Computed formation energy, mean nearest-neighbour distance and density for crystals that contain phosphorus

Using VASP, the formation energy, mean nearest-neighbour distance and density were calculated at the PBEsol level for 13 crystals that contain phosphorus, and the values are summarised in the following table. The column for mean atomic mass requires no calculation, since it is fixed by the formula of each crystal.

| crystal | structure | mean atomic mass (u) | formation energy (eV/atom) | mean nearest-neighbour distance (Å) | density (g/cm³) |
|---|---|---|---|---|---|
| YCu2PS2 | I4/mmm | 51.85 | -0.54 | 2.443 | 4.3 |
| AlGa4As3P2 | R3m | 59.26 | -0.36 | 2.395 | 4.5 |
| AlB4P5 | R3m | 22.51 | -0.29 | 1.993 | 2.9 |
| PbP | P4/mmm | 119.09 | 0.58 | 2.847 | 8.1 |
| B4Sb3P | P-43m | 54.94 | 0.26 | 2.106 | 5.7 |
| Ga2PN | R3m | 46.11 | -0.24 | 2.064 | 4.9 |
| In4As3P | Pc | 89.38 | -0.19 | 2.592 | 5.4 |
| Li2Zn2PN | R3m | 31.60 | -0.35 | 2.173 | 4.2 |
| Si3P4 | P6_3/m | 29.74 | 0.08 | 2.242 | 2.3 |
| ZrP2 | P6/mmm | 51.06 | -0.47 | 2.523 | 5.3 |
| Al2B4Sb2As3P | Cm | 49.71 | 0.09 | 2.168 | 4.6 |
| Al3In5Sb5P3 | Pm | 84.80 | -0.12 | 2.568 | 4.9 |
| Co2Ni2As3P | Pmm2 | 61.37 | -0.37 | 2.327 | 7.8 |

Broadly speaking, the mean atomic mass follows the mean nearest-neighbour distance: where one is larger, the other is usually higher. The comparison of Si3P4 with B4Sb3P runs counter to this trend. Although Si3P4 has the larger mean nearest-neighbour distance of the two (2.242 Å against 2.106 Å), its mean atomic mass is lower (29.74 u against 54.94 u). At 2.847 Å, the mean nearest-neighbour distance of PbP is the largest in the set. The smallest value, 1.993 Å, belongs to AlB4P5.